We start from 8 point defects in crystals that contain lead. For each of them the table gives the distance to the site's neighbours and change in volume per atom, calculated at the PET-MAD-S 1.6 level with UPET 0.3.1.

```
crystal      crystal structure                                           defect  mean distance to neighbours (Å)  change in volume (%)
CdPbF4                    R-3m                                           25% Ga                             2.28                 -3.23
GePbO4                    Cmmm                       Sb-doped, cell of 24 atoms                             2.01                 -2.14
Sn3Pb3SeS5                  Cm                                         11.1% Li                             2.93                 -1.71
Ta6SnPb                   Pm-3                       Ge-doped, cell of 32 atoms                             2.87                 -1.40
PbTe                 rock salt                       Lu-doped, cell of 32 atoms                             3.10                 -1.03
Cu2GePbS4                  I-4  25% Pt, −1.2% biaxial strain in the (001) plane                             2.54                 -0.78
Si2Ge3Pb                  Imm2                                         16.7% As                             2.59                  0.98
KNaLi6Pb2O8                 P1                       Ag-doped, cell of 36 atoms                             2.28                  2.97
```

The change in volume per atom does not follow the distance to the site's neighbours in any recognisable way in this set. Of the crystals in the table, Ag-doped KNaLi6Pb2O8 has the largest change in volume per atom, 2.97 %, and CdPbF4 with 25% Ga has the smallest, -3.23 %.